**Table of band gap and electron affinity for a set of films with (110) faces**

The following table gives calculated values for 7 films with (110) faces. The band gap and electron affinity were computed with PBE, and all runs were performed with PySCF 2.15.1. The structures used here were relaxed beforehand with r2SCAN.

```
crystal       crystal structure                    film  band gap (eV)  electron affinity (eV)
Al2SbP(110)                   –   9 Å, P at the surface           0.78                    4.47
Al2SbAs(110)                  –  9 Å, As at the surface           0.92                    4.14
AlSb(110)                     –  9 Å, Sb at the surface           0.81                    4.10
SnTe(110)             rock salt                   4.5 Å           0.87                    3.81
ZnSe(110)           zinc blende                  11.9 Å           1.79                    3.77
SrTe(110)             rock salt                  11.9 Å           1.18                    2.32
Cs2IBr(110)              P4/mmm                   6.2 Å           3.67                    1.44
```

The table shows a tendency for the band gap to decrease as the electron affinity increases, though not without exceptions. One departure from the trend concerns Al2SbAs(110) and AlSb(110). With an electron affinity of 4.14 eV, Al2SbAs(110) lies above AlSb(110) at 4.10 eV, but its band gap, 0.92 eV, is larger than that of AlSb(110), 0.81 eV. Taking separately the 3 crystals that contain antimony, one obtains a mean band gap of 0.84 eV. The other crystals give a mean of 1.88 eV.